This table lists the maximum zone-centre phonon frequency without LO shift and density of 7 crystals of three elements. We calculate all values with SevenNet-0+D3(BJ) in SevenNet 0.13.0.

```
crystal	max. phonon at Γ, no LO shift (cm⁻¹)	density (g/cm³)
ZrTiS4 (P-3m1)	337	3.72
SrPbF4 (P4/nmm)	420	6.25
Ti3InN (Pm-3m)	338	6.33
MgHg3Se4 (Pm)	271	6.82
HfGeO4 (Pc)	763	8.27
TaNbSb2 (Pc)	236	10.53
Lu2InN3 (Immm)	513	10.76
```

Knowing the maximum zone-centre phonon frequency without LO shift of a crystal here tells little about its density. At 10.76 g/cm³, the density of Lu2InN3 is the highest in the table. ZrTiS4 sits at the other end with 3.72 g/cm³.